Below are 15 crystals that contain boron. For each, elastic constant C44, elastic constant C33 and Debye temperature were calculated with PET-OMAD-S, using UPET.

| crystal | C44 (GPa) | C33 (GPa) | elastic Debye temperature (K) |
|---|---|---|---|
| Cd3Pb3B2C2 (P-6m2) | 22.49 | 106 | 204.74 |
| Al3Ga2BSb6 (P3m1) | 24.70 | 121 | 267.33 |
| LuBS3 (R-3c) | 25.49 | 69 | 271.94 |
| Al3Ga2BAs6 (P3m1) | 33.89 | 161 | 353.58 |
| In2BP3 (I-4m2) | 40.96 | 151 | 348.68 |
| Ta4B3 (R3m) | 45.52 | 355 | 325.88 |
| CaGeBH (P3m1) | 59.93 | 138 | 608.38 |
| GaCu2BS4 (I-4) | 61.72 | 140 | 427.07 |
| AlBAs2 (P-4m2) | 63.11 | 169 | 439.96 |
| Ge2B13 (R-3m) | 73.13 | 283 | 799.13 |
| Al5BPN5 (P3m1) | 89.72 | 360 | 883.11 |
| B6Bi (R-3m) | 107.42 | 314 | 643.19 |
| LuYCo6B4 (P6/mmm) | 121.44 | 310 | 543.94 |
| GaB2PN2 (P3m1) | 124.78 | 507 | 790.45 |
| NbMoB4 (P6/mmm) | 191.20 | 378 | 785.15 |

The elastic constant C44 is highest for NbMoB4 (191.20 GPa) and lowest for Cd3Pb3B2C2 (22.49 GPa). A higher Debye temperature mostly goes with a higher elastic constant C44.

Ge2B13 and LuYCo6B4 break the trend. The Debye temperature is higher for Ge2B13 (799.13 K) than for LuYCo6B4 (543.94 K). The elastic constant C44 is lower for Ge2B13 (73.13 GPa) than for LuYCo6B4 (121.44 GPa). Al5BPN5 and NbMoB4 likewise do not follow the tendency. For Al5BPN5, the Debye temperature is 883.11 K. For NbMoB4, it is 785.15 K. The elastic constant C44 is 89.72 GPa for Al5BPN5 and 191.20 GPa for NbMoB4. So Al5BPN5 has the higher Debye temperature, but its elastic constant C44 is lower. The Debye temperature is almost equal for Ge2B13 (799.13 K) and NbMoB4 (785.15 K). The elastic constant C44 is not: 73.13 GPa for Ge2B13, 191.20 GPa for NbMoB4.

The calculations say nothing about whether each crystal can be made. Some of them exist only on paper.